We consider here 6 crystals of three elements, whose effective hole masses were computed with PBEsol in GPAW 26.7.0 and are listed in the table that follows. Structural relaxation had been carried out in advance with PBE. The mean atomic mass is not a result of the calculations but follows directly from the chemical formula.

```
crystal  structure  mean atomic mass (u)  hole mass (mₑ)
CsGeI3      P4/mbm                 117.2           0.071
CaCO3         R-3c                  20.0           2.598
TiSiO4       P-3m1                  23.3           1.141
GaAlP2        P3m1                  39.7           0.309
Si5GeN8         Pm                  23.2           1.072
ScNbO4       P-4m2                  33.6           1.398
```

The effective hole mass ranges from 0.071 mₑ for CsGeI3 to 2.598 mₑ for CaCO3. There is a general tendency for the effective hole mass to be smaller in those crystals whose mean atomic mass is higher. Compare ScNbO4 with Si5GeN8. With 33.6 u against 23.2 u, ScNbO4 has a higher mean atomic mass, yet its effective hole mass of 1.398 mₑ is larger than the 1.072 mₑ of Si5GeN8.